Overview of the calculated change in volume per atom and distance to the site's neighbours of point defects in crystals that contain niobium

The table reports change in volume per atom and distance to the site's neighbours for 11 point defects in crystals that contain niobium. These values were not measured but calculated, with r2SCAN in the unnamed plane-wave code.

```
crystal,crystal structure,defect,change in volume (%),mean distance to neighbours (Å)
NbSi2,P6_422,"Ti-doped, cell of 27 atoms",-0.4,2.686
TaNb3N4,Imm2,16.7% Bi,5.7,2.430
YNbO4,P2/c,"Ca-doped, cell of 24 atoms",1.0,2.428
TiNbB2,Amm2,"Ta-doped, cell of 28 atoms",0.4,2.422
Ta3Nb3C2N4,Cm,16.7% Si,3.0,2.364
NbN,WC type,"Ge-doped, cell of 36 atoms",0.2,2.356
Ba3ZrNb2O9,P-3m1,16.7% Bi,3.3,2.275
TaNbC2,P-6m2,"V-doped, cell of 32 atoms",-1.2,2.088
Mg3Nb6O11,P-3m1,"Ti-doped, cell of 40 atoms",-0.8,2.077
Nb2Cu3O8,P-1,"Ti-doped, cell of 26 atoms",-1.8,2.006
Nb2O5,C2/c,12.5% V,-1.6,1.927
```

The change in volume per atom is largest for TaNb3N4 with 16.7% Bi (5.7 %) and smallest for Ti-doped Nb2Cu3O8 (−1.8 %). In most cases, the change in volume per atom is larger where the distance to the site's neighbours is larger.

Counter to the trend, Ti-doped NbSi2 shows a change in volume per atom of −0.4 %, which is smaller than the 3.3 % found for Ba3ZrNb2O9 with 16.7% Bi, even though Ti-doped NbSi2 has the larger distance to the site's neighbours (2.686 Å against 2.275 Å). The crystals TaNb3N4 with 16.7% Bi and Ta-doped TiNbB2 have nearly the same distance to the site's neighbours (2.430 Å and 2.422 Å) but clearly different changes in volume per atom (5.7 % and 0.4 %). When the table is divided into the 3 crystals that contain nitrogen and the others, mean changes in volume per atom of 3.0 % and −0.1 % are found, respectively.